Here are 10 crystals that contain gold with their maximum zone-centre phonon frequency without LO shift and minimum optical phonon frequency. These values come from PET-OMAD-S calculations run in UPET 0.3.1. The mean atomic mass is listed for reference. It is fixed by the composition, not computed.

```json
[
  {"crystal": "AuPt3", "structure": "Cu3Au type", "max. phonon at Γ, no LO shift (cm⁻¹)": 186.3, "min. optical phonon at Γ (cm⁻¹)": 115.3, "mean atomic mass (u)": 195.6},
  {"crystal": "Au6GeSn", "structure": "Pmm2", "max. phonon at Γ, no LO shift (cm⁻¹)": 141.3, "min. optical phonon at Γ (cm⁻¹)": 39.9, "mean atomic mass (u)": 171.6},
  {"crystal": "AuSn3", "structure": "Cu3Au type", "max. phonon at Γ, no LO shift (cm⁻¹)": 111.3, "min. optical phonon at Γ (cm⁻¹)": -26.2, "mean atomic mass (u)": 138.3},
  {"crystal": "Au2Ge2Te5", "structure": "P-3m1", "max. phonon at Γ, no LO shift (cm⁻¹)": 155.0, "min. optical phonon at Γ (cm⁻¹)": -29.2, "mean atomic mass (u)": 130.8},
  {"crystal": "AgAuSe", "structure": "Fddd", "max. phonon at Γ, no LO shift (cm⁻¹)": 236.1, "min. optical phonon at Γ (cm⁻¹)": -39.6, "mean atomic mass (u)": 127.9},
  {"crystal": "LiAu2As2", "structure": "I4/mmm", "max. phonon at Γ, no LO shift (cm⁻¹)": 267.4, "min. optical phonon at Γ (cm⁻¹)": -57.8, "mean atomic mass (u)": 110.1},
  {"crystal": "MgAg2Au", "structure": "Heusler", "max. phonon at Γ, no LO shift (cm⁻¹)": 223.1, "min. optical phonon at Γ (cm⁻¹)": 110.3, "mean atomic mass (u)": 109.3},
  {"crystal": "AlGaAu2Se4", "structure": "I-4", "max. phonon at Γ, no LO shift (cm⁻¹)": 327.9, "min. optical phonon at Γ (cm⁻¹)": -31.4, "mean atomic mass (u)": 100.8},
  {"crystal": "Zn3Au", "structure": "Cu3Au type", "max. phonon at Γ, no LO shift (cm⁻¹)": 185.2, "min. optical phonon at Γ (cm⁻¹)": 85.5, "mean atomic mass (u)": 98.3},
  {"crystal": "MgAu2SnS4", "structure": "I-4", "max. phonon at Γ, no LO shift (cm⁻¹)": 334.0, "min. optical phonon at Γ (cm⁻¹)": -36.8, "mean atomic mass (u)": 83.1}
]
```

If you sort by maximum zone-centre phonon frequency without LO shift, MgAu2SnS4 comes out on top with 334.0 cm⁻¹ and AuSn3 at the bottom with 111.3 cm⁻¹. There is a general tendency for the maximum zone-centre phonon frequency without LO shift to be lower when the mean atomic mass is higher, but it is a tendency, not a strict rule. For AgAuSe and Zn3Au, the mean atomic mass is 127.9 u and 98.3 u, and the maximum zone-centre phonon frequency without LO shift is 236.1 cm⁻¹ and 185.2 cm⁻¹. Here the crystal with the higher mean atomic mass has the higher maximum zone-centre phonon frequency without LO shift, against the tendency. Likewise, AuPt3 does not follow the pattern when compared with AuSn3. Its mean atomic mass is higher, at 195.6 u against 138.3 u, while its maximum zone-centre phonon frequency without LO shift, at 186.3 cm⁻¹, is higher than that of AuSn3, which is 111.3 cm⁻¹. The phonon frequencies are listed below. Where a value is negative, it stands for an imaginary frequency, which tells us that the structure is not stable in the form given here.